We calculated the density of states near the Fermi level, volume per atom and density of 17 crystals of space group I4/mmm with PBE in VASP and give the results in the table. Unlike the other columns, the mean atomic mass comes from the formula, not from the calculations.

```
crystal   DOS within 0.2 eV of the Fermi level (states/eV per atom)  volume per atom (Å³)  density (g/cm³)  mean atomic mass (u)
AuSn2                                                         0.363                 24.29            9.899                 144.8
Pt2Ru3                                                        1.151                 14.50           15.882                 138.7
LuOs2Si2                                                      0.604                 16.55           12.269                 122.3
Nb2WMo2                                                       0.538                 16.67           11.189                 112.3
ZrAg2                                                         0.573                 19.21            8.843                 102.3
ZrNb2                                                         1.522                 19.89            7.709                  92.3
GdCo2Ge2                                                      0.737                 16.11            8.667                  84.1
Ta2MoC3                                                       0.378                 11.00           12.430                  82.3
LaPd2Si2                                                      0.518                 18.48            7.332                  81.6
TlCu2S2                                                       0.611                 19.79            6.637                  79.1
SrZn2Ge2                                                      0.244                 21.04            5.740                  72.7
YCo2Ge2                                                       0.672                 15.93            7.340                  70.4
Cu                                                            0.315                 12.05            8.755                  63.5
Ni5Cu3                                                        1.229                 11.24            8.943                  60.5
Mn3Ga                                                         0.788                 12.63            7.707                  58.6
Zr3RuN4                                                       0.401                 11.68            7.658                  53.8
SrCo2P2                                                       0.654                 16.64            5.337                  53.5
```

The density is highest for Pt2Ru3 (15.882 g/cm³) and lowest for SrCo2P2 (5.337 g/cm³). Crystals with a higher density mostly have a higher mean atomic mass as well, though not in every case. One case against the tendency: Ni5Cu3 has a density of 8.943 g/cm³ and LaPd2Si2 one of 7.332 g/cm³, but the mean atomic mass of Ni5Cu3 (60.5 u) is lower than that of LaPd2Si2 (81.6 u). Volume per atom: 18.48 Å³ for LaPd2Si2, 11.24 Å³ for Ni5Cu3. This explains why LaPd2Si2 is the less dense of the two although its atoms are heavier. Density is mass over volume, and here the volume wins. For LuOs2Si2 the density is 12.269 g/cm³ and the mean atomic mass 122.3 u. For Ta2MoC3 the density is about the same, 12.430 g/cm³, but the mean atomic mass is 82.3 u.